Effective electron masses for a set of crystals that contain zinc

For this exercise I calculated the effective electron masses of 8 crystals that contain zinc with LDA, running SIESTA, and collected the results in the table below. For the structures themselves I relied on a prior relaxation with PBE+D3(BJ). Only the mean atomic mass is not a calculated result here. The formula determines it.

```json
[
  {"crystal": "ZnSnSe2", "structure": "R3m", "mean atomic mass (u)": 85.5, "electron mass (mₑ)": 0.326},
  {"crystal": "ZnSn3O4", "structure": "P4mm", "mean atomic mass (u)": 60.7, "electron mass (mₑ)": 0.493},
  {"crystal": "ZnCdSn2O4", "structure": "P4mm", "mean atomic mass (u)": 59.9, "electron mass (mₑ)": 0.462},
  {"crystal": "ZnSnO2", "structure": "Imma", "mean atomic mass (u)": 54.0, "electron mass (mₑ)": 0.233},
  {"crystal": "CaZnSn2O4", "structure": "P4mm", "mean atomic mass (u)": 50.9, "electron mass (mₑ)": 0.608},
  {"crystal": "MgZnSn2O4", "structure": "P4mm", "mean atomic mass (u)": 48.9, "electron mass (mₑ)": 0.373},
  {"crystal": "MgZnCl4", "structure": "C2/m", "mean atomic mass (u)": 38.6, "electron mass (mₑ)": 0.412},
  {"crystal": "ZnAl2SiO6", "structure": "P-3m1", "mean atomic mass (u)": 24.3, "electron mass (mₑ)": 0.450}
]
```

The effective electron mass ranges from 0.233 mₑ for ZnSnO2 up to 0.608 mₑ for CaZnSn2O4. Effective electron mass does not follow mean atomic mass here in any way I can make out.